Crystals that contain antimony compared by density, band gap and mean nearest-neighbour distance

Here we compare density, band gap and mean nearest-neighbour distance for 10 crystals that contain antimony. The values come from calculations with r2SCAN+D3(BJ), run in VASP. Unlike the other values, the mean atomic mass is not computed. It is read off the formula.

| crystal | structure | density (g/cm³) | band gap (eV) | mean atomic mass (u) | mean nearest-neighbour distance (Å) |
|---|---|---|---|---|---|
| GaBSb2 | R3m | 5.845 | 0.0 | 81.0 | 2.3780 |
| LiAuSb | P4/nmm | 8.271 | 0.0 | 108.6 | 2.7697 |
| AlGa2InSb4 | R3m | 5.298 | 0.3 | 96.0 | 2.6658 |
| Bi2Sb2Te5Se | Pm | 6.938 | 0.5 | 137.8 | 2.9453 |
| Sb2TeSe2 | R3m | 6.102 | 0.5 | 105.8 | 2.9035 |
| InSbSe3 | R3m | 5.994 | 0.7 | 94.7 | 2.7564 |
| AlGa3Sb4 | P-4m2 | 5.246 | 0.7 | 90.4 | 2.6471 |
| ScSbTeSe2 | R3m | 5.536 | 0.9 | 90.5 | 2.7997 |
| SbS2 | C2/m | 4.328 | 1.3 | 62.0 | 2.3320 |
| SbAsI3Cl3 | P3 | 3.778 | 2.9 | 85.5 | 2.5030 |

Density spans from 3.778 g/cm³ for SbAsI3Cl3 to 8.271 g/cm³ for LiAuSb. So LiAuSb has the highest density and SbAsI3Cl3 the lowest density. As a rule, a higher density goes with a higher mean atomic mass. Some crystals may not follow it.

One exception is GaBSb2 compared with AlGa2InSb4. The density of GaBSb2 is higher (5.845 g/cm³ against 5.298 g/cm³). Its mean atomic mass, 81.0 u, is still lower than the 96.0 u of AlGa2InSb4. More room per atom explains the result. AlGa2InSb4 has a volume per atom of 30.1 Å³, while GaBSb2 has 23.0 Å³. So AlGa2InSb4 is less dense, although its atoms are heavier. Density is mass over volume per atom.